Net spin moment per atom, density of states near the Fermi level, degree of spin polarisation near the Fermi level and Fermi velocity across a set of crystals that contain tellurium

For 11 crystals that contain tellurium, we collect here the net spin moment per atom, density of states near the Fermi level, degree of spin polarisation near the Fermi level and Fermi velocity as calculated with r2SCAN using VASP 6.6.1. The geometries were taken from an earlier relaxation carried out with PBEsol.

| crystal | structure | net moment per atom (μB) | DOS within 0.2 eV of the Fermi level (states/eV per atom) | degree of spin polarisation (%) | mean Fermi velocity (×10⁵ m/s) |
|---|---|---|---|---|---|
| MnZnTe2 | P-3m1 | 1.2 | 0.17 | 40.99 | 4.648 |
| CrCuTeSe | P3m1 | 0.8 | 0.20 | 70.31 | 3.530 |
| CrCoTeSe | P3m1 | 1.3 | 0.21 | 96.88 | 3.921 |
| KVTeO | Pmm2 | 0.6 | 0.27 | 68.42 | 4.427 |
| CrCdTeS | P3m1 | 1.0 | 0.39 | 36.32 | 3.765 |
| CrFeTe2 | P-3m1 | 1.0 | 0.41 | 77.15 | 4.342 |
| MnCoTeSe | P3m1 | 1.5 | 0.43 | 34.95 | 4.173 |
| CrCdTe2 | R3m | 1.0 | 0.47 | 100.00 | 3.827 |
| CdCoTe2 | R3m | 0.6 | 0.51 | 37.21 | 2.699 |
| KVTe2 | R3m | 0.5 | 0.82 | 93.87 | 1.466 |
| CsNdTe2 | R-3m | 0.7 | 1.23 | 98.01 | 1.119 |

Among these crystals, MnZnTe2 has the highest Fermi velocity at 4.648 ×10⁵ m/s, while CsNdTe2 has the lowest at 1.119 ×10⁵ m/s. In this set the Fermi velocity and the density of states near the Fermi level pull in opposite directions: where the Fermi velocity is higher, the density of states near the Fermi level is mostly lower. Not every crystal follows this pattern. Compare CrFeTe2 and CrCuTeSe, whose Fermi velocity values are 4.342 ×10⁵ m/s and 3.530 ×10⁵ m/s, respectively. Although the Fermi velocity of CrFeTe2 is higher, its density of states near the Fermi level (0.41 states/eV per atom) is higher than that of CrCuTeSe (0.20 states/eV per atom).